Here we look at 10 crystals of space group P3m1. For each one, the table gives the minimum optical phonon frequency, volume per atom, elastic constant C44 and elastic constant C12, calculated with PET-MAD-S 1.6 using UPET 0.3.1.

| crystal | min. optical phonon at Γ (cm⁻¹) | volume per atom (Å³) | C44 (GPa) | C12 (GPa) |
|---|---|---|---|---|
| HfW2MoN4 | 89 | 10.443 | 242.52 | 197 |
| Nb4CS3 | 46 | 14.798 | 116.71 | 110 |
| HfTiCN | 191 | 10.964 | 100.45 | 131 |
| ScAlIn4N6 | 50 | 14.509 | 50.20 | 109 |
| SrHfS3 | 80 | 23.491 | 41.18 | 85 |
| In2AsP | 41 | 27.025 | 22.98 | 46 |
| ZnHgSeS | 18 | 24.308 | 17.01 | 45 |
| MgZn2BeTe4 | 34 | 28.302 | 16.91 | 31 |
| CdSiSb2 | 37 | 31.103 | 15.12 | 43 |
| LiGaS2 | 79 | 19.996 | 13.66 | 38 |

Of all the crystals in the table, CdSiSb2 has the largest volume per atom, at 31.103 Å³, and HfW2MoN4 has the smallest volume per atom, at 10.443 Å³. Comparing any two crystals in the table, the one with the larger volume per atom will usually have the lower elastic constant C12. This is a general pattern rather than a rule without exceptions. We can see an exception when we compare In2AsP with LiGaS2. In2AsP has the larger volume per atom (27.025 Å³ against 19.996 Å³), and yet its elastic constant C12 of 46 GPa is higher than the 38 GPa of LiGaS2.